Crystals that contain oxygen: minimum direct gaps

The minimum direct gaps given here for 8 crystals that contain oxygen are computed values. They come from AM05 calculations carried out with VASP 6.6.1. Structural relaxation was done separately, using PBE. The mean atomic mass is given for reference. It is obtained from the formula, not from the calculations. Some of these crystals exist only on paper. Calculations of this kind do not show whether all of them can be made.

| crystal | structure | mean atomic mass (u) | minimum direct gap (eV) |
|---|---|---|---|
| Ta2O5 | I4/mmm | 63.1 | 1.58 |
| LaCuSO | P-6m2 | 62.6 | 0.19 |
| TiSiO4 | Cmmm | 23.3 | 1.03 |
| Ba2ZrTiO6 | P4/mmm | 51.0 | 2.25 |
| BaCaTi2O6 | Imm2 | 36.9 | 2.42 |
| GaInAg2O4 | P-6m2 | 58.0 | 0.98 |
| ScGaIn2O6 | R3 | 44.0 | 2.42 |
| LuInO3 | C2/m | 67.6 | 2.63 |

Minimum direct gap and mean atomic mass show no clear relation in this table.